### Computed values for crystals of the CdI2 type: density and volume per atom

For 9 crystals of the CdI2 type we have calculated the density and volume per atom with HSE06, using VASP, and the results are collected in the following table. Unlike the other columns, the mean atomic mass is not calculated but follows from the formula alone.

```
crystal  density (g/cm³)  volume per atom (Å³)  mean atomic mass (u)
BeBr2                4.4                 21.39                    56
ZrS2                 3.8                 22.83                    52
HfS2                 5.8                 23.16                    81
SnS2                 4.0                 25.41                    61
SnSe2                5.8                 26.30                    92
ZrSe2                4.9                 28.04                    83
BeI2                 5.2                 28.24                    88
HfTe2                7.8                 30.82                   145
MnI2                 5.0                 34.07                   103
```

Crystals with a larger volume per atom tend to have a higher mean atomic mass as well, though the rule is not without exceptions. Compare ZrS2 with BeBr2. The volume per atom is 22.83 Å³ for ZrS2 and 21.39 Å³ for BeBr2, so that of ZrS2 is larger. Even so, the mean atomic mass of ZrS2, 52 u, is lower than that of BeBr2, 56 u.